### Results for crystals of space group R32: band gaps

For 10 crystals of space group R32, the table shows the band gaps. These were obtained from LDA calculations in SIESTA 5.4.2. Before these calculations, the structures were relaxed with r2SCAN. Unlike the other columns, the mean atomic mass comes from the formula alone.

```
crystal,mean atomic mass (u),band gap (eV)
MgAl2SnO6,29,1.658
MgHfAl2O6,35,3.807
CaHfAl2O6,37,3.895
SrHfAl2O6,42,3.737
Ca3BBr3N2,44,3.254
HfFe2PbO6,59,0.000
TaNb5C6,60,0.000
Cu5Sn,73,0.000
In5Au6Bi,164,0.000
Au5Sn,184,0.000
```

Consider MgHfAl2O6 3.807 eV, CaHfAl2O6 3.895 eV, SrHfAl2O6 3.737 eV. Only one element changes, going down its group. The band gap shows no steady trend. The band gap and the mean atomic mass tend to move in opposite directions. Where the band gap is larger, the mean atomic mass is mostly lower. CaHfAl2O6 and MgAl2SnO6 go against this tendency. The band gap of CaHfAl2O6 is larger, 3.895 eV against 1.658 eV. Yet its mean atomic mass is higher, 37 u against 29 u. If only the 4 crystals that contain aluminium are counted, the mean band gap is 3.274 eV. The other crystals give a mean of 0.542 eV.